Below are the calculated Young's modulus and mean nearest-neighbour distance of 11 crystals of four elements. All values come from PET-OMat-S calculations in UPET.

```
crystal     structure  Young's modulus (GPa)  mean nearest-neighbour distance (Å)
Hf2WMo2C5        R-3m                  411.3                                 2.22
TaNbCrC3         Imm2                  374.4                                 2.16
TiTa3Nb2C3         Cm                  253.2                                 2.18
CrFeCo4Ge2       R-3m                  204.5                                 2.47
AlFeNiIr         Pmmm                  202.9                                 2.58
Nb2GaCoS2          Pm                  157.4                                 2.35
NbAl2Co8Ag       P3m1                  151.0                                 2.46
AlB2Sb2P        I-4m2                  104.4                                 2.25
Mn2Ir2SiSn     Pmn2_1                   99.9                                 2.52
Ca2Y2As2C       P-6m2                   65.5                                 2.69
AlIn3Sb3As         Pm                   55.1                                 2.72
```

In general, the mean nearest-neighbour distance is smaller where the Young's modulus is higher. CrFeCo4Ge2 does not follow this tendency: its Young's modulus is higher than that of AlB2Sb2P (204.5 GPa compared with 104.4 GPa), yet its mean nearest-neighbour distance is larger (2.47 Å compared with 2.25 Å).